For 9 point defects in crystals that contain gallium I computed change in volume per atom and maximum gap near the Fermi level at the r2SCAN level in the unnamed plane-wave code. The table gives the values.

| crystal | crystal structure | defect | change in volume (%) | max. gap near the Fermi level (eV) |
|---|---|---|---|---|
| Ga3InCu4O8 | P2/m | Sn-doped, cell of 32 atoms | 3.9 | 0.571 |
| Ga2AsP | Cm | 25% Se, −0.75% biaxial strain in the (11-20) plane | 1.5 | 0.934 |
| GaAl3N4 | Pm | Mg-doped, cell of 32 atoms | 1.4 | 4.006 |
| AlGa3O6 | R3 | 8.33% Ge | 1.3 | 3.581 |
| GaAlP2 | R3m | Cd-doped, cell of 28 atoms | 1.3 | 0.871 |
| AlGa2Sb3 | C222_1 | 12.5% Mg | 1.2 | 0.714 |
| Sc2AlGaO6 | Cm | 25% Mg | −1.1 | 2.941 |
| GaInO3 | P6_3/mmc | 25% Al | −1.4 | 2.259 |
| GaAgTe2 | I-42d | 6.25% As | −1.6 | 0.698 |

I see no clear relation between the maximum gap near the Fermi level and the change in volume per atom in this table. The 5 crystals that contain aluminium have a mean maximum gap near the Fermi level of 2.423 eV. The others have a mean of 1.115 eV. The largest maximum gap near the Fermi level in the table belongs to Mg-doped GaAl3N4 (4.006 eV), the smallest to Sn-doped Ga3InCu4O8 (0.571 eV).